Point defects in crystals that contain zinc: distance to the site's neighbours, change in volume per atom and maximum gap near the Fermi level

I ran PBEsol calculations in VASP 6.6.1 for 15 point defects in crystals that contain zinc, and the table collects the resulting distance to the site's neighbours, change in volume per atom and maximum gap near the Fermi level.

| crystal | crystal structure | defect | mean distance to neighbours (Å) | change in volume (%) | max. gap near the Fermi level (eV) |
|---|---|---|---|---|---|
| NaZnAs | P4/nmm | 6.25% Te, +2.25% biaxial strain in the (001) plane | 2.8453 | 0.85 | 0.384 |
| ZnCdTeSe | Pmm2 | 12.5% In | 2.7648 | 1.21 | 0.343 |
| Cu2ZnSnSe4 | I-4 | Pb-doped, cell of 32 atoms | 2.7074 | 0.80 | 0.261 |
| MgZn3Te4 | Amm2 | 12.5% Sb, −0.75% biaxial strain in the (001) plane | 2.6268 | 0.00 | 0.882 |
| Zn6Te5Se | P3m1 | 6.67% Sb | 2.5666 | -0.27 | 0.360 |
| MgZn2O3 | R3 | 16.7% Cl | 2.4519 | 12.91 | 1.465 |
| MgZn2CdS4 | P3m1 | 6.25% P | 2.4196 | -0.08 | 1.147 |
| Zn5TeSe2S2 | I-4m2 | 20% Al | 2.3491 | 2.09 | 0.863 |
| Zn5CdS6 | R3m | 5% Al | 2.2969 | 0.80 | 1.657 |
| Zn5SeS4 | R3m | 8.33% P | 2.2943 | 0.06 | 1.606 |
| CaZnO2 | P-4m2 | Sn-doped, cell of 32 atoms | 2.2145 | 4.48 | 0.475 |
| MgZn2CdO4 | Pm | 25% In | 2.0939 | 4.82 | 0.504 |
| Zn3MoN4 | Pmn2_1 | O-doped, cell of 32 atoms | 2.0685 | 0.43 | 2.087 |
| Mg2ZnO3 | P-3m1 | Al-doped, cell of 24 atoms | 2.0005 | 1.22 | 2.958 |
| LiNbZnO4 | P4_322 | W-doped, cell of 28 atoms | 1.9620 | 0.13 | 2.710 |

If I sort the table by distance to the site's neighbours, NaZnAs with 6.25% Te comes out on top at 2.8453 Å and W-doped LiNbZnO4 at the bottom at 1.9620 Å. The distance to the site's neighbours and the maximum gap near the Fermi level largely move against each other: the larger the one, the smaller the other, as a rule. MgZn2O3 with 16.7% Cl and Sn-doped CaZnO2 break the pattern. With 2.4519 Å, MgZn2O3 with 16.7% Cl has the larger distance to the site's neighbours (against 2.2145 Å for Sn-doped CaZnO2), while its maximum gap near the Fermi level of 1.465 eV is larger than the 0.475 eV of Sn-doped CaZnO2. The 5 crystals that contain oxygen average 2.1446 Å in distance to the site's neighbours. The remaining ones average 2.4939 Å. With a distance to the site's neighbours of 2.0939 Å for MgZn2CdO4 with 25% In and 2.0685 Å for O-doped Zn3MoN4, the two are nearly alike in that respect. Their maximum gaps near the Fermi level, 0.504 eV and 2.087 eV, are not.